We calculated the Fermi velocity and volume per atom of 14 elemental crystals with optB88-vdW in SIESTA 5.4.2, and the table collects the results.

```
crystal	structure	mean Fermi velocity (×10⁵ m/s)	volume per atom (Å³)
Sc	hcp	2.35	23.98
Pt	P6_3/mmc	3.15	15.87
Ru	bcc	3.53	14.37
Pt	Cmcm	3.70	15.92
Hf	fcc	4.72	21.95
Nb	bcc	5.51	18.06
Li	fcc	7.95	19.73
Tl	hcp	10.36	31.72
Mg	hcp	10.65	22.60
Cu	bcc	11.28	11.90
In	I4/mmm	13.77	28.16
Ag	bcc	14.23	17.95
Au	bcc	14.28	17.91
Al	hcp	14.73	17.20
```

Knowing the Fermi velocity of a crystal in this table says little about its volume per atom. Among these crystals, Sc has the lowest Fermi velocity, 2.35 ×10⁵ m/s, while that of Al is highest, 14.73 ×10⁵ m/s.